### Films with (110) faces: calculated work function and density of states near the Fermi level

The following table gives the work function and density of states near the Fermi level of 19 films with (110) faces, as calculated with PBEsol in VASP 6.6.1.

\begin{tabular}{lrrrr}
\hline
crystal & crystal structure & film & work function (eV) & DOS within 0.2 eV of the Fermi level (states/eV per atom) \\
\hline
TiIn(110) & P4/mmm & 4.2 Å & 4.19 & 2.209 \\
LaO(110) & rock salt & 3.6 Å & 3.19 & 1.954 \\
PtRh(110) & P4/mmm & 3.8 Å & 5.68 & 1.796 \\
Ti(110) & fcc & 14.3 Å & 3.39 & 1.610 \\
VFe(110) & CsCl type & 8.0 Å & 4.59 & 1.072 \\
NiW(110) & P4/mmm & 7.5 Å & 4.50 & 0.921 \\
VAu4(110) & I4/m & 9.0 Å & 4.99 & 0.905 \\
Nb2Au3(110) & I4/mmm & 6.1 Å & 4.54 & 0.817 \\
AlCoCu(110) & I4mm & 10.0 Å & 4.80 & 0.751 \\
TiAlRu2(110) & Heusler & 12.8 Å & 4.71 & 0.719 \\
ZrAuPd(110) & – & 10 Å, Pd at the surface & 4.23 & 0.556 \\
TiH2(110) & fluorite & 7.7 Å & 3.23 & 0.486 \\
Pd3Sn10Pb2(110) & – & 8 Å, Pb at the surface & 3.97 & 0.449 \\
AlPd(110) & – & 10 Å, Al at the surface & 4.61 & 0.431 \\
LiAl2Rh(110) & Heusler & 10.6 Å & 4.34 & 0.420 \\
CuSn4(110) & Ccce & 8.3 Å & 4.11 & 0.402 \\
Li3Au(110) & Fm-3m & 8.8 Å & 3.20 & 0.391 \\
NaLi4Ag2Pb(110) & – & 9 Å, Na at the surface & 2.77 & 0.383 \\
MnNiSb(110) & half-Heusler & 10.3 Å & 4.52 & 0.344 \\
\hline
\end{tabular}

The values in the table gave no indication that the work function depended on the density of states near the Fermi level in a systematic way. The work function was largest for PtRh(110), at 5.68 eV, and smallest for NaLi4Ag2Pb(110), at 2.77 eV. For the rest of the table the mean work function was 4.33 eV, whereas for the 3 crystals that contain lithium it was 3.44 eV.